## Calculated band gaps for crystals that contain aluminium

Listed here are 12 crystals that contain aluminium together with their band gaps. The values were computed with LDA in ABINIT 10.8.3. The structures used were those relaxed previously with PBE, a separate method. The mean atomic mass in the table is not a result of the calculations. It follows directly from the chemical formula.

| crystal | structure | band gap (eV) | mean atomic mass (u) |
|---|---|---|---|
| AlMo | Cmmm | 0.0 | 61.47 |
| Al2Ga | Immm | 0.0 | 41.23 |
| InAlN2 | Pmn2_1 | 1.0 | 42.45 |
| AlGa2AsP2 | P3m1 | 1.1 | 50.55 |
| Sc2AlInN4 | Cm | 1.2 | 35.97 |
| AlInP2 | R3m | 1.2 | 50.94 |
| Al4C3 | R-3m | 1.3 | 20.57 |
| Al5As2P3 | I-4m2 | 1.4 | 37.77 |
| Al3Ga2BN6 | P3m1 | 2.8 | 26.27 |
| ScAlGa2O6 | R3 | 3.8 | 30.74 |
| ZnAl2O4 | spinel | 3.8 | 26.19 |
| Al2O3 | R-3c | 5.8 | 20.39 |

As a tendency, the crystals whose band gap is larger show a lower mean atomic mass. An exception is found in AlInP2 and Al2Ga: the band gap of AlInP2 is larger (1.2 eV against 0.0 eV), but its mean atomic mass of 50.94 u is higher than the 41.23 u of Al2Ga.